Crystals that contain palladium: c-axis phonon-limited resistivity at 300 K, formation energy and mean nearest-neighbour distance

This screening covers 8 crystals that contain palladium. For each crystal, the c-axis phonon-limited resistivity at 300 K, formation energy and mean nearest-neighbour distance were computed at the PBEsol level using the unnamed code.

| crystal | c-axis phonon-limited resistivity at 300 K (μΩ cm) | formation energy (eV/atom) | mean nearest-neighbour distance (Å) |
|---|---|---|---|
| AgPd (R-3m) | 2.32 | -0.0536 | 2.7922 |
| CuPd (R-3m) | 2.71 | -0.0794 | 2.6147 |
| AuPd (R-3m) | 3.27 | -0.0575 | 2.8068 |
| PdPt (R-3m) | 8.85 | -0.0392 | 2.7474 |
| InPd5 (P-62m) | 14.25 | -0.3110 | 2.7632 |
| Pd6SiGe2 (P-62m) | 15.11 | -0.6602 | 2.4868 |
| TaPd (P4/nmm) | 24.92 | -0.3751 | 2.6845 |
| TaPd3 (P6_3/mmc) | 31.92 | -0.4852 | 2.7212 |

There is an inverse tendency between c-axis phonon-limited resistivity at 300 K and formation energy. Crystals with a higher c-axis phonon-limited resistivity at 300 K mostly show a lower formation energy. Compare PdPt with CuPd. The c-axis phonon-limited resistivity at 300 K is 8.85 μΩ cm for PdPt and 2.71 μΩ cm for CuPd. The formation energy, however, is -0.0392 eV/atom for PdPt and -0.0794 eV/atom for CuPd, so that of PdPt is higher. Of all crystals listed, TaPd3 has the highest c-axis phonon-limited resistivity at 300 K (31.92 μΩ cm). AgPd has the lowest c-axis phonon-limited resistivity at 300 K (2.32 μΩ cm).